Mean nearest-neighbour distance and band gap of sheets that contain antimony, calculated values

For 11 sheets that contain antimony, the mean nearest-neighbour distance and band gap given below were calculated at the r2SCAN level using GPAW.

| crystal | mean nearest-neighbour distance (Å) | band gap (eV) |
|---|---|---|
| BiSbTeSe2 | 2.9052 | 1.111 |
| ScSbS3 | 2.6023 | 1.663 |
| Ge3Bi3SbAs2Se12 | 2.6738 | 0.281 |
| SbAsTeSe2 | 2.7785 | 0.873 |
| BiSbS3 | 2.7394 | 1.093 |
| InSbTeSe2 | 2.8184 | 0.817 |
| ScSbTeSe2 | 2.8076 | 1.414 |
| Ge3Bi3Sb2AsSe12 | 2.7234 | 0.189 |
| SbAsTe2Se | 2.8571 | 0.728 |
| GaSbTeSe2 | 2.7307 | 0.273 |
| GeSb2Se4 | 2.7676 | 0.257 |

No clear relation between mean nearest-neighbour distance and band gap is evident in this table. With mean nearest-neighbour distance values of 2.7394 Å and 2.7307 Å, BiSbS3 and GaSbTeSe2 are close in this respect. Their band gap, however, is 1.093 eV and 0.273 eV respectively.